### Calculated density and mean nearest-neighbour distance for crystals that contain nitrogen

Here are 9 crystals that contain nitrogen. The columns show density and mean nearest-neighbour distance. These are calculated values. The method is PBE, and the program is SIESTA. The mean atomic mass comes straight from the chemical formula. It is not part of the calculations.

| crystal | structure | mean atomic mass (u) | density (g/cm³) | mean nearest-neighbour distance (Å) |
|---|---|---|---|---|
| BaCaIN | Pmm2 | 79.6 | 3.929 | 2.605 |
| ZnSiN2 | P-6m2 | 30.4 | 4.239 | 1.833 |
| Sr3BiN | Pm-3m | 97.2 | 5.569 | 2.844 |
| ScZr3N | Cmcm | 66.5 | 5.700 | 2.403 |
| ZrTi3N4 | Imma | 36.4 | 5.811 | 2.126 |
| RbTaCuN2 | P-4m2 | 71.6 | 6.430 | 2.269 |
| TiMoN2 | R-3m | 43.0 | 7.202 | 2.126 |
| Cr2WMoN4 | P3m1 | 55.0 | 9.876 | 2.095 |
| ZrHf2N2 | R3m | 95.2 | 11.075 | 2.285 |

The top value of the mean nearest-neighbour distance belongs to Sr3BiN: 2.844 Å. The bottom value belongs to ZnSiN2: 1.833 Å. The mean atomic mass tends to follow the mean nearest-neighbour distance. Crystals whose mean nearest-neighbour distance is larger mostly have a mean atomic mass that is higher. An exception is ZrTi3N4 compared with Cr2WMoN4. Its mean nearest-neighbour distance is larger: 2.126 Å versus 2.095 Å. Its mean atomic mass is lower: 36.4 u versus 55.0 u.